The table below lists the ionisation energy and electron affinity of 7 films with (11-20) faces. All values were calculated with HSEsol in VASP 6.6.1. The atomic positions and cell shapes were taken from an earlier relaxation with PBE.

| crystal | crystal structure | film | ionisation energy (eV) | electron affinity (eV) |
|---|---|---|---|---|
| BN(11-20) | wurtzite | 12.8 Å | 7.602 | 2.2 |
| MgZnSeS(11-20) | P3m1 | 6.1 Å | 6.731 | 3.1 |
| CsNaF2(11-20) | R-3m | 5.7 Å | 6.554 | 1.0 |
| Cd2TeSe(11-20) | P3m1 | 9.1 Å | 6.186 | 4.0 |
| Al2AsP(11-20) | R3m | 11.9 Å | 5.989 | 4.2 |
| AlB2P3(11-20) | P3m1 | 6.8 Å | 5.851 | 4.5 |
| GeTe(11-20) | R3m | 8.5 Å | 5.107 | 4.1 |

Among these crystals, GeTe(11-20) had the lowest ionisation energy (5.107 eV) and BN(11-20) the highest (7.602 eV). The electron affinity and the ionisation energy tended to move in opposite directions: where the electron affinity was larger, the ionisation energy was usually lower. A comparison of BN(11-20) and CsNaF2(11-20) gave a contrary result: BN(11-20) had a larger electron affinity (2.2 eV, against 1.0 eV for CsNaF2(11-20)), but its ionisation energy was higher (7.602 eV, against 6.554 eV).